Volume per atom, estimated Vickers hardness and minimum optical phonon frequency of crystals that contain phosphorus

Below are volume per atom, estimated Vickers hardness and minimum optical phonon frequency of 11 crystals that contain phosphorus. All values were calculated with PET-OMAD-S using UPET 0.3.1.

```
crystal    structure  volume per atom (Å³)  estimated Vickers hardness (GPa)  min. optical phonon at Γ (cm⁻¹)
InB2P3         I-4m2                 15.28                               9.4                               98
Al3Ga2BP6       P3m1                 18.84                               6.7                               52
Al5AsP4         Imm2                 20.92                               6.2                               84
Al2InAsP2       P3m1                 22.79                               5.1                               54
Ga2In5P7         R3m                 23.89                               5.0                               32
GaInAsP         Pmm2                 24.00                               4.8                               66
AlGaSbP         Pmm2                 24.23                               5.1                               75
GaIn4P5        I-4m2                 24.29                               4.9                               54
In8AsP7           Cm                 25.85                               3.9                               39
In7SbAs5P        R3m                 28.68                               3.7                               23
In5Sb2P3        Imm2                 28.69                               3.6                               32
```

Where the volume per atom is larger, the estimated Vickers hardness is usually lower. Compare AlGaSbP with Ga2In5P7: volume per atom 24.23 Å³ and 23.89 Å³, estimated Vickers hardness 5.1 GPa and 5.0 GPa. Here the larger volume per atom comes with the higher estimated Vickers hardness. The 3 crystals that contain antimony have a mean estimated Vickers hardness of 4.1 GPa, the others one of 5.8 GPa.